Below are 17 point defects in crystals that contain indium. The defect formation energy and maximum shift of a host atom in the table come from SevenNet-l3i5 calculations run in SevenNet.

```
crystal      crystal structure                                               defect  defect formation energy (eV)  max. shift of a host atom (Å)
InAg3                    P-3m1  In-on-Ag antisite (next to 12 Ag), cell of 36 atoms                          -0.3                           0.04
GaIn3N4                   P3m1                    Ga interstitial, cell of 33 atoms                           3.7                           0.19
Ga5InAsP5                 P3m1                  As-on-In antisite, cell of 48 atoms                           0.9                           0.12
Al3In3Sb4P2               P3m1  In vacancy (next to 3 P and 1 Sb), cell of 35 atoms                           2.3                           0.30
Al2GaInO6                   R3           Al vacancy (site 1 of 2), cell of 39 atoms                          11.1                           0.37
Ba2In2O5                  Ima2           In vacancy (4-fold site), cell of 35 atoms                           6.1                           1.35
AlIn2P3                   P3m1                     F interstitial, cell of 25 atoms                          -2.8                           0.27
GaInO3                     R-3                         In vacancy, cell of 39 atoms                           7.6                           0.22
InAs                  wurtzite                  As-on-In antisite, cell of 36 atoms                           0.7                           0.09
Sc3In2N5                  Immm                  Sc-on-In antisite, cell of 30 atoms                          -4.5                           0.05
ScAlIn2O4                P-3m1                  Al-on-Sc antisite, cell of 32 atoms                           1.2                           0.14
Ga3InO6                     R3           Ga vacancy (site 1 of 3), cell of 39 atoms                           8.7                           0.35
In2AsP                   P-4m2                    In interstitial, cell of 33 atoms                           2.3                           0.29
InHg                      R-3m                     N interstitial, cell of 33 atoms                           1.4                           0.79
InAlN2                      Cm                    In interstitial, cell of 37 atoms                           6.4                           1.30
InN                  rock salt                         In vacancy, cell of 31 atoms                           3.6                           0.16
In4Sb3As                 P-43m                         Sb vacancy, cell of 31 atoms                           1.7                           0.28
```

Of all entries, the In vacancy in Ba2In2O5 has the largest maximum shift of a host atom (1.35 Å), while the maximum shift of a host atom of the In-on-Ag antisite in InAg3 is smallest (0.04 Å). There is a tendency for the maximum shift of a host atom to be larger where the defect formation energy is higher.

The trend breaks for the In vacancy in GaInO3 and the N interstitial in InHg. Although the In vacancy in GaInO3 has the higher defect formation energy of the two (7.6 eV and 1.4 eV), its maximum shift of a host atom is smaller, at 0.22 Å against 0.79 Å. The comparison of the Al-on-Sc antisite in ScAlIn2O4 with the F interstitial in AlIn2P3 likewise goes against the trend. The defect formation energy of the Al-on-Sc antisite in ScAlIn2O4 is higher (1.2 eV vs. -2.8 eV), yet the maximum shift of a host atom of the Al-on-Sc antisite in ScAlIn2O4 is smaller (0.14 Å vs. 0.27 Å).

The defect energies are for neutral defects, with atoms exchanged against the pure elements.